Calculated density, effective electron mass, band gap and effective hole mass of crystals that contain hafnium

For 8 crystals that contain hafnium, the table gives the density, effective electron mass, band gap and effective hole mass as calculated with PBEsol in VASP.

| crystal | structure | density (g/cm³) | electron mass (mₑ) | band gap (eV) | hole mass (mₑ) |
|---|---|---|---|---|---|
| Zr3HfS8 | Pm | 4.998 | 0.3 | 0.90 | 0.512 |
| Sr3HfTi2O9 | Cmmm | 6.042 | 0.6 | 2.16 | 1.215 |
| HfGe2SnO6 | I4/m | 7.139 | 0.4 | 1.48 | 0.874 |
| Zr3HfO8 | R-3m | 7.456 | 0.8 | 3.37 | 0.706 |
| Ba3ZrHf2O9 | P-3m1 | 7.684 | 0.5 | 3.35 | 1.154 |
| LiHf2InO6 | R3 | 7.923 | 0.5 | 3.99 | 1.732 |
| KHf2BiO6 | Amm2 | 8.363 | 1.1 | 3.52 | 1.721 |
| Hf4NiPt3Ge4 | R3m | 12.496 | 1.1 | 0.79 | 0.430 |

The effective hole mass ranges from 0.430 mₑ for Hf4NiPt3Ge4 to 1.732 mₑ for LiHf2InO6. The effective hole mass mostly increases along with the band gap: a larger band gap usually comes with a larger effective hole mass. The tendency does not hold for Zr3HfO8 and Sr3HfTi2O9. With a band gap of 3.37 eV, Zr3HfO8 exceeds Sr3HfTi2O9 (2.16 eV) in this respect, but its effective hole mass of 0.706 mₑ is smaller than that of Sr3HfTi2O9, which is 1.215 mₑ.